# Results for crystals that contain tin: formation energy and mean nearest-neighbour distance

The table lists the formation energy and mean nearest-neighbour distance of 8 crystals that contain tin, calculated with BLYP in VASP. Unlike the other values, the mean atomic mass was not calculated but taken from the formula.

```
crystal             formation energy (eV/atom)  mean atomic mass (u)  mean nearest-neighbour distance (Å)
NiSnN2 (P3m1)                            0.528                 51.35                               2.0548
MgSnN2 (P3m1)                           -0.250                 42.76                               2.0897
ZnSnN2 (P3m1)                            0.219                 53.03                               2.0981
Si7Sn (P-43m)                            0.096                 39.41                               2.4494
InNi6Sn (P4/mmm)                        -0.026                 73.21                               2.6858
LaYCo6Sn4 (P6/mmm)                      -0.033                 88.02                               2.7047
LaYRh6Sn4 (P6/mmm)                      -0.534                110.01                               2.8168
LaYRu6Sn4 (P6/mmm)                      -0.058                109.09                               2.8195
```

At the ends of the range of the mean nearest-neighbour distance stand LaYRu6Sn4 (2.8195 Å) and NiSnN2 (2.0548 Å). The mean nearest-neighbour distance and the mean atomic mass tend to rise together, with a larger mean nearest-neighbour distance usually accompanied by a higher mean atomic mass. An exception is seen for Si7Sn and NiSnN2: Si7Sn has the larger mean nearest-neighbour distance of the two (2.4494 Å against 2.0548 Å), yet its mean atomic mass is lower (39.41 u against 51.35 u).